## Density of states near the Fermi level, Fermi velocity and lattice parameter a computed for crystals of space group R-3m that contain platinum

The table below lists the density of states near the Fermi level, Fermi velocity and lattice parameter a of 9 crystals of space group R-3m that contain platinum, calculated with PBEsol in CP2K 2026.2. The values of the mean atomic mass derive from the formula of each crystal, not from the calculations.

| crystal | mean atomic mass (u) | DOS within 0.2 eV of the Fermi level (states/eV per atom) | mean Fermi velocity (×10⁵ m/s) | a (Å) |
|---|---|---|---|---|
| PtSnO2 | 86 | 0.39 | 5.2 | 3.315 |
| PtGeO2 | 75 | 0.40 | 4.7 | 3.029 |
| Al3Pt | 69 | 0.30 | 7.1 | 2.954 |
| AlPt | 111 | 0.28 | 9.5 | 2.898 |
| AuPt | 196 | 0.62 | 6.1 | 2.814 |
| PdPt | 151 | 1.84 | 3.5 | 2.753 |
| PtIr | 194 | 1.30 | 4.9 | 2.749 |
| PtRh | 149 | 1.65 | 4.3 | 2.733 |
| NiPt | 127 | 1.43 | 3.4 | 2.685 |

The data indicate an inverse tendency: where the density of states near the Fermi level is higher, the lattice parameter a is mostly smaller. An exception is PtSnO2: its density of states near the Fermi level (0.39 states/eV per atom) is higher than that of AlPt (0.28 states/eV per atom), yet its lattice parameter a (3.315 Å) is larger than that of AlPt (2.898 Å).